## Results for crystals of three elements: density and effective electron mass

Below are the density and effective electron mass of 9 crystals of three elements, all calculated with SCAN in VASP.

```
crystal           density (g/cm³)  electron mass (mₑ)
Mg4CdO5 (I-4m2)               3.8               0.404
MgCo2S4 (spinel)              3.9               0.779
KInF4 (I-4m2)                 3.9               0.709
LiNbO3 (R-3c)                 4.5               0.621
YAl3O6 (R3)                   4.6               0.469
Al2InSb3 (I-4m2)              4.8               0.064
Si2SnC3 (I-4m2)               4.8               0.294
ScInN2 (P4/mmm)               6.5               0.128
HfGeO4 (P-4m2)                8.4               0.288
```

Crystals with a higher density mostly have a smaller effective electron mass, though not in every case. Against this, LiNbO3 has a higher density than Mg4CdO5 (4.5 g/cm³ against 3.8 g/cm³), while its effective electron mass is larger: 0.621 mₑ against 0.404 mₑ.

The same goes for HfGeO4 compared with Al2InSb3. Its density is higher, 8.4 g/cm³ versus 4.8 g/cm³, but its effective electron mass, at 0.288 mₑ, is larger than the 0.064 mₑ of Al2InSb3. Of all the crystals here, HfGeO4 has the highest density (8.4 g/cm³) and Mg4CdO5 the lowest (3.8 g/cm³).